Crystals of space group Cm: calculated band gaps

Below we give the band gaps for 20 crystals of space group Cm, as calculated with LDA in GPAW. The crystal structures come from a prior relaxation with PBEsol. Unlike the other columns, the mean atomic mass is not a calculated result. It follows from the formula alone.

\begin{tabular}{lrr}
\hline
crystal & mean atomic mass (u) & band gap (eV) \\
\hline
MgVAsO6 & 27 & 2.14 \\
AlIn5As2N4 & 67 & 0.00 \\
Cd5HgTeSe5 & 107 & 0.00 \\
Sc3GaInN5 & 39 & 0.98 \\
Al3InN4 & 31 & 2.28 \\
AlInO3 & 38 & 2.00 \\
Al3Ga4As3N4 & 46 & 0.00 \\
Ta4WMoC2N4 & 90 & 0.00 \\
MgZn3Hg2Se6 & 91 & 0.19 \\
CdGeP2 & 62 & 0.00 \\
Be3CdTe4 & 81 & 1.64 \\
GaBAsN & 42 & 0.99 \\
AlGa2As3 & 65 & 0.56 \\
Ta3Nb2N5 & 80 & 0.00 \\
In4SbP3 & 84 & 0.00 \\
Sc3AlInN5 & 35 & 1.09 \\
Al3GaP4 & 34 & 1.46 \\
TiNb2WS8 & 56 & 0.00 \\
Al2BAsN4 & 24 & 0.74 \\
Ga5InAs3P3 & 65 & 0.58 \\
\hline
\end{tabular}

A larger band gap mostly goes with a lower mean atomic mass in this set. One exception is Be3CdTe4: its band gap is larger than that of Al3Ga4As3N4 (1.64 eV against 0.00 eV), yet its mean atomic mass is higher (81 u against 46 u).